**Computed volume per atom, formation energy, density and Fermi velocity in crystals that contain phosphorus**

For 6 crystals that contain phosphorus, the volume per atom, formation energy, density and Fermi velocity were calculated with PBEsol, using GPAW. The values are collected below.

| crystal | volume per atom (Å³) | formation energy (eV/atom) | density (g/cm³) | mean Fermi velocity (×10⁵ m/s) |
|---|---|---|---|---|
| BP (rock salt) | 9.9 | 0.55 | 3.507 | 10.996 |
| Hf2PC (R-3m) | 14.8 | −1.13 | 11.198 | 6.970 |
| SnPF (P-6m2) | 16.0 | −0.60 | 5.845 | 7.866 |
| RuPbP2 (R3m) | 22.0 | 0.11 | 6.991 | 4.544 |
| MgGeAsP (R3m) | 23.7 | −0.08 | 3.557 | 3.324 |
| CdSnP2 (P3m1) | 25.2 | −0.01 | 4.825 | 2.993 |

- In most cases a crystal whose volume per atom is larger than another's has a Fermi velocity that is lower.
- One case against the tendency: SnPF has a volume per atom of 16.0 Å³ and Hf2PC one of 14.8 Å³, but the Fermi velocity of SnPF (7.866 ×10⁵ m/s) is higher than that of Hf2PC (6.970 ×10⁵ m/s).
- The Fermi velocity ranges from 2.993 ×10⁵ m/s for CdSnP2 up to 10.996 ×10⁵ m/s for BP.